The following table gives calculated gap between filled and empty levels and defect formation energy for 13 oxygen interstitials. The calculations used PBE+D3(BJ) and were carried out in VASP.

| crystal | crystal structure | defect | gap between filled and empty levels (eV) | defect formation energy (eV) |
|---|---|---|---|---|
| V2O5 | P2_1/m | O interstitial, cell of 29 atoms | 0.6 | 0.98 |
| MoS2 | P6_3/mmc | O interstitial, cell of 25 atoms | 0.7 | 1.70 |
| Te | C2 | O interstitial, −2% biaxial strain in the (11-20) plane, cell of 25 atoms | 0.1 | -0.49 |
| GaInS2 | R3m | O interstitial, cell of 29 atoms | 1.2 | -0.61 |
| CdH2O2 | P-3m1 | O interstitial, −1.6% biaxial strain in the (0001) plane, cell of 46 atoms | 1.5 | 1.06 |
| Be3CS | P3m1 | O interstitial, −1.2% biaxial strain in the (0001) plane, cell of 36 atoms | 1.9 | -1.47 |
| Bi2SeO5 | Aem2 | O interstitial, cell of 33 atoms | 2.9 | -0.29 |
| Ga3InS4 | P3m1 | O interstitial, cell of 33 atoms | 1.3 | -2.25 |
| Bi2SO5 | Aem2 | O interstitial, cell of 33 atoms | 2.0 | 0.87 |
| WMoSe4 | P-6m2 | O interstitial, cell of 25 atoms | 0.7 | 0.88 |
| Sb2Se3 | Pnma | O interstitial, cell of 41 atoms | 0.0 | -0.13 |
| ZrNCl | R-3m | O interstitial, cell of 25 atoms | 1.8 | 0.81 |
| ZrHfS4 | P-3m1 | O interstitial, +1.5% biaxial strain in the (0001) plane, cell of 25 atoms | 0.8 | -1.30 |

The largest gap between filled and empty levels in the table belongs to the O interstitial in Bi2SeO5, and the smallest gap between filled and empty levels belongs to the O interstitial in Sb2Se3. Comparing the gap between filled and empty levels column with the defect formation energy column, we find no clear pattern between the two. Splitting the table by whether the crystals contain oxygen gives a mean gap between filled and empty levels of 1.8 eV for those 4 crystals and 0.9 eV for the rest. The defects are neutral, and their energies are for atoms exchanged with the pure elements.